We computed transverse speed of sound and density with SevenNet-l3i5 in SevenNet for 17 crystals of space group Pmm2 that contain tin, and the table gives the results.

| crystal | transverse speed of sound (km/s) | density (g/cm³) |
|---|---|---|
| BaSrTiSnO6 | 3.71 | 5.94 |
| Si7Sn | 3.63 | 2.97 |
| Sr2ZrSnO6 | 3.38 | 5.55 |
| SrZr2SnO6 | 2.88 | 5.35 |
| BaHf2SnO6 | 2.33 | 8.00 |
| AlNi2Cu3AgSn | 2.03 | 8.47 |
| Ti2SnPb3O9 | 2.02 | 7.39 |
| Ni3Pd3Sn2 | 1.82 | 10.12 |
| Ni3CuAg2Sn2 | 1.72 | 9.49 |
| NiCu5Sn2 | 1.71 | 9.02 |
| Ta5NbHgSn | 1.60 | 14.49 |
| Cu3Pd3Sn2 | 1.55 | 9.93 |
| Ag3Pd3Sn2 | 1.53 | 10.34 |
| Cu5PdSn2 | 1.49 | 9.29 |
| Cu5AuSn2 | 1.23 | 10.11 |
| CuAg5Sn2 | 1.13 | 9.31 |
| Au3Pd3Sn2 | 1.01 | 13.24 |

Of all entries, Ta5NbHgSn has the highest density, at 14.49 g/cm³, and Si7Sn the lowest, at 2.97 g/cm³. The transverse speed of sound and the density tend to move in opposite directions: where the transverse speed of sound is higher, the density is mostly lower. Look at Ni3Pd3Sn2 and Cu5PdSn2 to see that the rule is not strict: Ni3Pd3Sn2 has a higher transverse speed of sound (1.82 km/s against 1.49 km/s), but a higher density (10.12 g/cm³ against 9.29 g/cm³). Here the density increases step by step as one element moves down its group: Cu3Pd3Sn2 9.93 g/cm³, Ag3Pd3Sn2 10.34 g/cm³, Au3Pd3Sn2 13.24 g/cm³. A mean density of 5.61 g/cm³ holds for the 3 crystals that contain strontium, while the rest average 9.44 g/cm³.